### Calculated band gap and formation energy for crystals of space group P4/mmm that contain oxygen

I used SIESTA 5.4.2 with revPBE to calculate the band gap and formation energy of the 15 crystals of space group P4/mmm that contain oxygen in this table.

\begin{tabular}{lrr}
\hline
crystal & band gap (eV) & formation energy (eV/atom) \\
\hline
Na2TaNbO6 & 1.80 & -2.49 \\
NaInO & 0.00 & -0.92 \\
ScAlBi2O6 & 0.76 & -1.92 \\
Ba2ZrSnO6 & 1.44 & -2.64 \\
Ti2SiPb3O9 & 1.24 & -2.11 \\
ZrTiPb2O6 & 1.66 & -2.36 \\
BaSrO2 & 2.48 & -2.61 \\
CrWO6 & 0.00 & -1.62 \\
Sr2MnCoO5 & 0.00 & -2.05 \\
Ca2ZrSnO6 & 2.03 & -2.48 \\
Ba2TiSnO6 & 1.74 & -2.64 \\
ZrTi2Pb3O9 & 1.60 & -2.34 \\
Sr2ZrSnO6 & 1.82 & -2.61 \\
WMoO6 & 0.00 & -1.96 \\
AlRuBi2O6 & 0.00 & -1.23 \\
\hline
\end{tabular}

- Sorting by formation energy roughly reverses the order by band gap, since higher formation energies tend to come with smaller band gaps.
- Ca2ZrSnO6 and Ba2ZrSnO6 go against this. Ca2ZrSnO6 has the higher formation energy of the two, -2.48 eV/atom compared with -2.64 eV/atom, but its band gap, 2.03 eV, is larger than the 1.44 eV of Ba2ZrSnO6.
- Taking only the 3 crystals that contain barium, I get a mean band gap of 1.89 eV, against 0.91 eV for all other entries.
- The formation energy is almost equal for Ba2ZrSnO6 and BaSrO2, -2.64 eV/atom against -2.61 eV/atom, yet the band gap differs clearly, 1.44 eV against 2.48 eV.
- Down one group, with everything else fixed, the band gap goes down step by step: Ca2ZrSnO6 2.03 eV, Sr2ZrSnO6 1.82 eV, Ba2ZrSnO6 1.44 eV.

Calculations of this kind leave open whether all these crystals can be made. Some of them exist only on paper.